## Crystals that contain manganese: calculated mean nearest-neighbour distance and density

Calculations with MACE-MPA-0 in MACE give the mean nearest-neighbour distance and density listed below for 15 crystals that contain manganese.

```
crystal    structure  mean nearest-neighbour distance (Å)  density (g/cm³)
Mn2Co           Fmmm                                2.400             8.63
MnPtP          P-62m                                2.406            10.76
Mn2BiSbO6         R3                                2.049             6.89
Mn6InAuC2     P4/mmm                                2.152             8.76
MnFeS2O8        C2/m                                1.589             3.28
MnF2          rutile                                2.156             3.69
Mn4AlGaC2      P-6m2                                2.120             6.48
GdMn2Sb2       P-3m1                                2.792             6.93
Mn2PdPt        F-43m                                2.695            11.34
Mn2Si5        P4/mmm                                2.363             4.36
Mn2PCl         P-6m2                                2.461             4.47
MnFe4Co3        Cmm2                                2.444             8.17
LuMnHg2       P4/mmm                                2.975            12.35
Mn5ZnIr2        Amm2                                2.607            11.66
MnWAs         P4/nmm                                2.481            12.22
```

The density ranges from 3.28 g/cm³ for MnFeS2O8 to 12.35 g/cm³ for LuMnHg2. In most cases, the crystals with a larger mean nearest-neighbour distance are also those with a higher density. An exception is found in Mn2PCl and Mn6InAuC2: although the mean nearest-neighbour distance of Mn2PCl is larger (2.461 Å against 2.152 Å), its density is lower than that of Mn6InAuC2 (4.47 g/cm³ against 8.76 g/cm³).

Whether all of these crystals can actually be made is not settled by calculations of this kind, and some exist only on paper.